## Mean nearest-neighbour distance, formation energy and net spin moment per atom of crystals that contain iridium

The values of mean nearest-neighbour distance, formation energy and net spin moment per atom in this table are calculated, not measured. They come from PBE runs in VASP 6.6.1 for 8 crystals that contain iridium.

| crystal | mean nearest-neighbour distance (Å) | formation energy (eV/atom) | net moment per atom (μB) |
|---|---|---|---|
| NiIr3 (Cu3Au type) | 2.6934 | 0.09 | 0.391 |
| Co8Pd3Ir3 (P3m1) | 2.5550 | 0.07 | 1.175 |
| Co3Ir (P-6m2) | 2.5047 | 0.06 | 1.347 |
| CoNi2Ir3Si3 (P3m1) | 2.3965 | -0.12 | 0.315 |
| Ba2MgIrO6 (Fm-3m) | 2.1674 | -2.05 | 0.268 |
| SrCaIrO4 (I4mm) | 2.0980 | -1.92 | 0.085 |
| CdIrO3 (Cmcm) | 2.0893 | -0.77 | 0.143 |
| HfV2IrO8 (C2/m) | 1.9417 | -2.22 | 0.083 |

Crystals with a higher formation energy mostly have a larger mean nearest-neighbour distance as well. The tendency has exceptions. CdIrO3 and Ba2MgIrO6 do not fit the tendency. The formation energy is -0.77 eV/atom for CdIrO3 and -2.05 eV/atom for Ba2MgIrO6. The mean nearest-neighbour distance is 2.0893 Å for CdIrO3 and 2.1674 Å for Ba2MgIrO6, so the mean nearest-neighbour distance of CdIrO3 is smaller. The formation energy is highest for NiIr3, with 0.09 eV/atom. It is lowest for HfV2IrO8, with -2.22 eV/atom. Averaged over the 4 crystals that contain oxygen, the formation energy is -1.74 eV/atom. Averaged over all others, it is 0.03 eV/atom.

The calculations say nothing about whether these crystals can be made. Some have only been computed.